### Density, mean nearest-neighbour distance and band gap of crystals of space group C2 that contain selenium

The table lists the density, mean nearest-neighbour distance and band gap of 12 crystals of space group C2 that contain selenium, calculated with PBE in VASP 6.6.1.

<table>
<tr><th>crystal</th><th>density (g/cm³)</th><th>mean nearest-neighbour distance (Å)</th><th>band gap (eV)</th></tr>
<tr><td>GeSe4C</td><td>4.1</td><td>2.093</td><td>0.00</td></tr>
<tr><td>In2SeS2</td><td>5.1</td><td>2.615</td><td>0.00</td></tr>
<tr><td>Li2Al2TeSe3</td><td>3.5</td><td>2.485</td><td>2.63</td></tr>
<tr><td>In2Cu2Se3S</td><td>5.3</td><td>2.420</td><td>0.00</td></tr>
<tr><td>Hg5Te3Se2</td><td>7.5</td><td>2.771</td><td>0.00</td></tr>
<tr><td>Sc4Se2SO3</td><td>4.1</td><td>2.274</td><td>0.83</td></tr>
<tr><td>Al2Ag2TeSe3</td><td>4.9</td><td>2.517</td><td>1.04</td></tr>
<tr><td>Al2Au2TeSe3</td><td>6.4</td><td>2.489</td><td>0.92</td></tr>
<tr><td>Te2Se</td><td>5.8</td><td>2.682</td><td>0.37</td></tr>
<tr><td>MgTi2Hg3Se8</td><td>5.6</td><td>2.494</td><td>0.56</td></tr>
<tr><td>Al2Cu2TeSe3</td><td>4.8</td><td>2.458</td><td>0.81</td></tr>
<tr><td>HgCdSe2</td><td>7.2</td><td>2.599</td><td>0.38</td></tr>
</table>

Mean nearest-neighbour distance and density tend to rise together, with a larger mean nearest-neighbour distance mostly paired with a higher density. In2SeS2 and Al2Au2TeSe3 run against this: In2SeS2 has the larger mean nearest-neighbour distance (2.615 Å against 2.489 Å), yet its density is lower (5.1 g/cm³ against 6.4 g/cm³). Likewise, Li2Al2TeSe3 combines a larger mean nearest-neighbour distance than In2Cu2Se3S (2.485 Å against 2.420 Å) with a lower density (3.5 g/cm³ against 5.3 g/cm³). Hg5Te3Se2 has the largest mean nearest-neighbour distance, 2.771 Å, and GeSe4C the smallest, 2.093 Å. The series Al2Cu2TeSe3 2.458 Å, Al2Ag2TeSe3 2.517 Å, Al2Au2TeSe3 2.489 Å replaces one element by the next in its group, yet the mean nearest-neighbour distance follows no single direction. In2SeS2 and HgCdSe2 have nearly the same mean nearest-neighbour distance, 2.615 Å and 2.599 Å, but clearly different densities, 5.1 g/cm³ and 7.2 g/cm³.

With PBE, calculated volumes usually exceed measured ones slightly, so densities come out slightly low.